**Crystals of space group P-6m2 and their density, bulk modulus, volume per atom and maximum zone-centre phonon frequency without LO shift**

Below are 12 crystals of space group P-6m2. For each, the density, bulk modulus, volume per atom and maximum zone-centre phonon frequency without LO shift are given. The values come from LDA calculations in CP2K.

| crystal | density (g/cm³) | bulk modulus (GPa) | volume per atom (Å³) | max. phonon at Γ, no LO shift (cm⁻¹) |
|---|---|---|---|---|
| LaAlGa | 5.6 | 73 | 23.18 | 333.00 |
| GaBP2 | 3.0 | 58 | 19.39 | 617.47 |
| In2SeS | 5.3 | 32 | 26.64 | 282.31 |
| InAgSb2 | 7.6 | 65 | 25.35 | 150.52 |
| InSe | 5.7 | 29 | 28.22 | 231.08 |
| In3Br2Cl | 4.8 | 20 | 30.83 | 154.23 |
| CrMoS4 | 4.8 | 67 | 16.03 | 514.32 |
| CdSiS2 | 4.1 | 65 | 20.83 | 425.75 |
| AlB3P2N2 | 2.4 | 79 | 12.76 | 1169.93 |
| B4PN3 | 2.3 | 110 | 10.40 | 1680.26 |
| Cr3Ge2 | 7.7 | 211 | 13.03 | 398.28 |
| Ga2SeS | 4.7 | 35 | 22.17 | 350.79 |

The density is highest for Cr3Ge2, 7.7 g/cm³, and lowest for B4PN3, 2.3 g/cm³. The density and the maximum zone-centre phonon frequency without LO shift tend to move in opposite directions. A higher density usually comes with a lower maximum zone-centre phonon frequency without LO shift. An exception: Cr3Ge2 has a higher density than In3Br2Cl (7.7 g/cm³ against 4.8 g/cm³). Its maximum zone-centre phonon frequency without LO shift is higher all the same (398.28 cm⁻¹ against 154.23 cm⁻¹). Crystals that contain boron: 3 entries, mean density 2.6 g/cm³. All others: mean density 5.6 g/cm³.

Volumes from LDA tend to be slightly too small. So the densities are slightly too high.